## Calculated longitudinal speed of sound and elastic constant C33 of crystals that contain germanium

For 10 crystals that contain germanium, the longitudinal speed of sound and elastic constant C33 were calculated with MACE-MPA-0 using MACE 0.3.16 and are given below.

```
crystal        structure  longitudinal speed of sound (km/s)  C33 (GPa)
Zr2GeO6            P-3m1                               7.253     269.44
Cu4SiGeSn2O12         R3                               6.462     262.96
HfGeO4          I4_1/amd                               6.399     429.73
V4GeSnC4            P3m1                               5.625     169.18
TaWSi2Ge2         P4/mmm                               5.601     364.53
GdGaGe             P-6m2                               4.189     130.50
NbGe2Sn            P-4m2                               3.439      58.53
GePb2C             P-4m2                               3.058      63.03
Ge2SnPb              R3m                               2.941      64.11
GeSnTeSe             R3m                               2.838      26.05
```

With 7.253 km/s, Zr2GeO6 shows the highest longitudinal speed of sound. GeSnTeSe shows the lowest, with 2.838 km/s. In most cases, the longitudinal speed of sound is higher where the elastic constant C33 is higher. The trend does not hold for HfGeO4 and Zr2GeO6. Although the elastic constant C33 of HfGeO4 is higher (429.73 GPa versus 269.44 GPa), its longitudinal speed of sound, 6.399 km/s, is lower than that of Zr2GeO6, 7.253 km/s. TaWSi2Ge2 and Cu4SiGeSn2O12 break the trend as well: the elastic constant C33 of TaWSi2Ge2 is higher (364.53 GPa against 262.96 GPa), while its longitudinal speed of sound is lower (5.601 km/s against 6.462 km/s). A mean longitudinal speed of sound of 6.705 km/s is found for the 3 crystals that contain oxygen, against 3.956 km/s for all others.